**Data on Drude plasma energy, formation energy and density for crystals of two elements**

We report the calculated Drude plasma energy, formation energy and density of 12 crystals of two elements. All values come from PBEsol runs in the unnamed code.

| crystal | Drude plasma energy (eV) | formation energy (eV/atom) | density (g/cm³) |
|---|---|---|---|
| RbN2 (I4/mmm) | 3.461 | −0.184 | 3.01 |
| LaMg3 (Fm-3m) | 4.053 | −0.130 | 3.43 |
| CaNi2 (cubic Laves) | 3.252 | −0.177 | 5.93 |
| YTe (WC type) | 3.628 | −1.360 | 6.35 |
| MgRu (WC type) | 5.622 | 0.231 | 6.96 |
| ReO3 (ReO3 type) | 5.805 | −1.725 | 7.39 |
| RuB2 (P6_3/mmc) | 3.582 | −0.315 | 7.76 |
| AlMo3 (Immm) | 4.838 | −0.094 | 8.65 |
| OsB2 (Pmmn) | 4.561 | −0.234 | 12.95 |
| W2Ge3 (I4/mmm) | 4.773 | 0.139 | 12.99 |
| TaRu3 (Cu3Au type) | 7.977 | −0.177 | 14.04 |
| Pd3Pt (P-6m2) | 6.148 | 0.030 | 14.50 |

The highest Drude plasma energy belongs to TaRu3 (7.977 eV), the lowest to CaNi2 (3.252 eV). In most cases, the Drude plasma energy is higher where the density is higher.

Compared with MgRu, OsB2 has a higher density, 12.95 g/cm³ against 6.96 g/cm³, and nevertheless a lower Drude plasma energy, 4.561 eV against 5.622 eV. Averaged over the 3 crystals that contain ruthenium, the Drude plasma energy is 5.727 eV. The remaining crystals average 4.502 eV.